**Crystals of space group R-3m: Debye temperature, Young's modulus, mean nearest-neighbour distance and elastic constant C11**

The table lists Debye temperature, Young's modulus, mean nearest-neighbour distance and elastic constant C11 for 12 crystals of space group R-3m, all computed with MACE-MPA-0 in MACE.

```
crystal   elastic Debye temperature (K)  Young's modulus (GPa)  mean nearest-neighbour distance (Å)  C11 (GPa)
B6Sb                              686.0                    221                                 1.84      327.1
TaNbB2                            625.4                    471                                 2.30      526.5
Hf3NbC4                           594.2                    485                                 2.30      547.1
ZrNbO4                            550.1                    226                                 2.19      367.4
Ga3In2N5                          526.2                    245                                 2.19      329.7
VCoN2                             400.4                    112                                 2.02      243.9
Mn2Fe5                            400.0                    146                                 2.46      216.1
MnCdO2                            397.5                    135                                 2.30      232.8
Hf3W2N5                           383.6                    256                                 2.22      435.2
Zr2Co3Ni                          366.0                    155                                 2.58      260.4
NiAg                              308.2                    128                                 2.74      215.3
LiSbO2                            266.1                     49                                 2.35      125.2
```

At 686.0 K, the Debye temperature of B6Sb is the highest here. The Debye temperature of LiSbO2, 266.1 K, is the lowest. The Debye temperature and the elastic constant C11 tend to move together: higher Debye temperature, higher elastic constant C11. One exception is B6Sb. Its Debye temperature is higher than that of Hf3W2N5 (686.0 K vs 383.6 K), but its elastic constant C11 is lower (327.1 GPa vs 435.2 GPa). Mn2Fe5 and Zr2Co3Ni also break the trend: Mn2Fe5 has the higher Debye temperature (400.0 K against 366.0 K), yet its elastic constant C11 is lower (216.1 GPa against 260.4 GPa). Averaged over the 3 crystals that contain niobium, the Debye temperature is 589.9 K, against 414.9 K for the rest.